### Calculated mean nearest-neighbour distance and density for elemental crystals

The table lists mean nearest-neighbour distance and density for 8 elemental crystals, all calculated with rVV10 in Quantum ESPRESSO.

| crystal | structure | mean nearest-neighbour distance (Å) | density (g/cm³) |
|---|---|---|---|
| W | bcc | 2.77 | 18.6 |
| Ru | hcp | 2.68 | 11.9 |
| Fe | hcp | 2.42 | 8.9 |
| Cu | fcc | 2.58 | 8.7 |
| Sc | bcc | 3.17 | 3.1 |
| Si | diamond | 2.38 | 2.3 |
| Be | hcp | 2.20 | 1.9 |
| Na | bcc | 3.58 | 1.1 |

Na has the largest mean nearest-neighbour distance of the set, 3.58 Å, while the smallest mean nearest-neighbour distance is that of Be, 2.20 Å. Knowing the density of a crystal here says little about its mean nearest-neighbour distance.